**Crystals that contain oxygen and their calculated band gaps**

For 9 crystals that contain oxygen, the band gaps given here were obtained from LDA calculations carried out with SIESTA. The column of mean atomic masses is taken from the formulas and does not come from the calculations.

```
crystal     structure  band gap (eV)  mean atomic mass (u)
SiO2           P3_221          6.037                    20
Zn3SnO4          P3m1          0.000                    47
SiGe2SnO8        Pmmm          1.292                    35
MgZn2Ga2O6        R3m          1.465                    36
TiO2         P4_2/nmc          2.312                    27
Li2CdGeO4      Pmn2_1          2.477                    33
CdO         rock salt          0.000                    64
Li8TiO6           R-3          3.485                    13
HfNb3S4O4        Cmmm          0.000                    54
```

There is a general tendency for the mean atomic mass to be lower in crystals whose band gap is larger. The tendency does not hold for every pair. SiO2 has the larger band gap (6.037 eV against 3.485 eV for Li8TiO6), yet its mean atomic mass of 20 u is higher than that of Li8TiO6, at 13 u.